**Results for films with (0001) faces: mean nearest-neighbour distance and surface energy**

For 9 films with (0001) faces, I calculated the mean nearest-neighbour distance and surface energy with PET-OMAD-S as implemented in UPET 0.3.1. The results are collected in the following table.

```
crystal	crystal structure	film	mean nearest-neighbour distance (Å)	surface energy (J/m²)
NbMo2(0001)	CdI2 type	11.2 Å	2.632	3.22
VSi2(0001)	P6_222	6.3 Å	2.464	2.25
MoSi2(0001)	P6_222	6.6 Å	2.525	2.02
Ti(0001)	hcp	4.6 Å	2.686	1.77
Ti3In(0001)	P6_3/mmc	4.7 Å	2.732	1.62
Sc(0001)	hcp	10.2 Å	3.076	1.16
Al(0001)	P6_3/mmc	4.7 Å	2.833	0.87
Ga2InAu2(0001)	P6_3/mmc	13.2 Å	2.617	0.75
BaPb3(0001)	R-3m	5.7 Å	3.313	0.30
```

Crystals with a larger mean nearest-neighbour distance tend to have a lower surface energy, although the trend is not without exceptions. The tendency does not hold for Ti3In(0001) and Ga2InAu2(0001). The mean nearest-neighbour distance of Ti3In(0001) is larger (2.732 Å, against 2.617 Å for Ga2InAu2(0001)). Its surface energy is higher (1.62 J/m², against 0.75 J/m²).